Crystals of space group I-42d: entropy at 298 K and maximum zone-centre phonon frequency without LO shift

The entropy at 298 K and maximum zone-centre phonon frequency without LO shift of 7 crystals of space group I-42d were computed at the PBEsol level with VASP. The table below collects the results.

```json
[
  {"crystal": "AlAgS2", "entropy at 298 K (J/(K·mol of atoms))": 31.18, "max. phonon at Γ, no LO shift (cm⁻¹)": 435.35},
  {"crystal": "GaAgSe2", "entropy at 298 K (J/(K·mol of atoms))": 40.71, "max. phonon at Γ, no LO shift (cm⁻¹)": 236.69},
  {"crystal": "AlAgSe2", "entropy at 298 K (J/(K·mol of atoms))": 37.86, "max. phonon at Γ, no LO shift (cm⁻¹)": 352.67},
  {"crystal": "LiTlSe2", "entropy at 298 K (J/(K·mol of atoms))": 39.57, "max. phonon at Γ, no LO shift (cm⁻¹)": 359.51},
  {"crystal": "TlCuSe2", "entropy at 298 K (J/(K·mol of atoms))": 42.87, "max. phonon at Γ, no LO shift (cm⁻¹)": 203.12},
  {"crystal": "CdSiAs2", "entropy at 298 K (J/(K·mol of atoms))": 33.92, "max. phonon at Γ, no LO shift (cm⁻¹)": 380.86},
  {"crystal": "AlAgTe2", "entropy at 298 K (J/(K·mol of atoms))": 41.58, "max. phonon at Γ, no LO shift (cm⁻¹)": 311.90}
]
```

Of all entries, the maximum zone-centre phonon frequency without LO shift of AlAgS2 was highest (435.35 cm⁻¹), and that of TlCuSe2 was lowest (203.12 cm⁻¹). Crystals with a higher entropy at 298 K mostly had a lower maximum zone-centre phonon frequency without LO shift. LiTlSe2 and AlAgSe2 did not follow this tendency. LiTlSe2 had the higher entropy at 298 K of the two (39.57 J/(K·mol of atoms) against 37.86 J/(K·mol of atoms)), but its maximum zone-centre phonon frequency without LO shift of 359.51 cm⁻¹ was higher than the 352.67 cm⁻¹ of AlAgSe2. The 4 crystals that contain selenium had a mean maximum zone-centre phonon frequency without LO shift of 288.00 cm⁻¹, the others one of 376.04 cm⁻¹.